**Table of ionisation energy, electron affinity and band gap for films with (010) faces that contain oxygen**

Calculated data: ionisation energy, electron affinity and band gap of 8 films with (010) faces that contain oxygen. Method: LDA. Program: CP2K 2026.2. The calculations use structures relaxed beforehand with r2SCAN.

| crystal | crystal structure | film | ionisation energy (eV) | electron affinity (eV) | band gap (eV) |
|---|---|---|---|---|---|
| In2O3(010) | Pbcn | 8.3 Å | 6.7 | 6.385 | 0.3 |
| V2Mn2O7(010) | C2/m | 12.8 Å | 5.2 | 4.705 | 0.4 |
| MgCd3O4(010) | Amm2 | 8.6 Å | 5.7 | 4.955 | 0.7 |
| V2O5(010) | Pmmn | 11.6 Å | 6.9 | 5.825 | 1.1 |
| Ti2N2O(010) | Cc | 10.2 Å | 6.7 | 5.101 | 1.6 |
| MgZnO2(010) | Cm | 4.9 Å | 5.8 | 3.850 | 2.0 |
| ScOF(010) | P2_1/c | 5.1 Å | 4.2 | 1.356 | 2.8 |
| LaCO(010) | C2/m | 7.9 Å | 4.8 | 1.957 | 2.8 |

Electron affinity and ionisation energy tend to rise together. Where the electron affinity is larger, the ionisation energy is mostly higher. In2O3(010) goes against this: its electron affinity is larger than that of V2O5(010) (6.385 eV against 5.825 eV), yet its ionisation energy is lower (6.7 eV against 6.9 eV).